This table summarizes calculated values of longitudinal speed of sound, elastic constant C44 and Debye temperature for 11 crystals that contain aluminium. Each value comes from PET-MAD-S 1.6, as implemented in UPET.

| crystal | structure | longitudinal speed of sound (km/s) | C44 (GPa) | elastic Debye temperature (K) |
|---|---|---|---|---|
| AlGaHgSe4 | I-4 | 3.42 | 31 | 217.5 |
| YAlAg2H8 | I-4 | 3.83 | 6 | 239.0 |
| AlGa4Sb5 | I-4m2 | 4.05 | 36 | 247.1 |
| AlCuPt2 | I-4m2 | 4.22 | 42 | 254.1 |
| Al3Ga3Cu2 | P-4m2 | 4.44 | 11 | 254.5 |
| Al2CuAg | P3m1 | 4.92 | 39 | 337.1 |
| Li6Mg5Al | P3m1 | 6.09 | 13 | 402.5 |
| Al2InPN2 | P3m1 | 7.01 | 58 | 512.8 |
| AlP | wurtzite | 7.91 | 40 | 548.3 |
| ScAl5N6 | P3m1 | 9.57 | 62 | 775.0 |
| ScAl3C3 | P6_3/mmc | 10.01 | 147 | 918.9 |

In most cases, a crystal with a higher longitudinal speed of sound than another also has a higher elastic constant C44. Not every pair follows this pattern. Although Li6Mg5Al has a higher longitudinal speed of sound than AlCuPt2, 6.09 km/s versus 4.22 km/s, its elastic constant C44 of 13 GPa is lower than that of AlCuPt2, which is 42 GPa. Likewise, Al3Ga3Cu2 has a higher longitudinal speed of sound than AlGaHgSe4 (4.44 km/s and 3.42 km/s, respectively), but the elastic constant C44 of Al3Ga3Cu2 is lower: 11 GPa, compared with 31 GPa for AlGaHgSe4. The highest elastic constant C44 in the table belongs to ScAl3C3 (147 GPa), and the lowest to YAlAg2H8 (6 GPa).